## Crystals that contain calcium: density of states near the Fermi level and mean nearest-neighbour distance

Consider 10 crystals that contain calcium. For each of them, density of states near the Fermi level and mean nearest-neighbour distance were calculated with LDA, using ABINIT, and the results are collected in the table.

```
crystal,structure,DOS within 0.2 eV of the Fermi level (states/eV per atom),mean nearest-neighbour distance (Å)
CaAuAs,half-Heusler,0.050,2.774
CaAuBi,half-Heusler,0.116,2.929
CaGe2,R-3m,0.193,2.680
CaZn5,P6/mmm,0.332,2.610
CaSi,Cmcm,0.458,2.709
CaNi2As2,I4/mmm,0.464,2.463
CaFe2As2,I4/mmm,0.470,2.420
CaGa2,R-3m,0.484,2.739
CaSn,Cmcm,0.534,3.021
CaPd5,P6/mmm,0.823,2.680
```

Plotted against each other, density of states near the Fermi level and mean nearest-neighbour distance would show no clear trend in this table. At the top of the range stands CaPd5, with a density of states near the Fermi level of 0.823 states/eV per atom. At the bottom stands CaAuAs, with 0.050 states/eV per atom.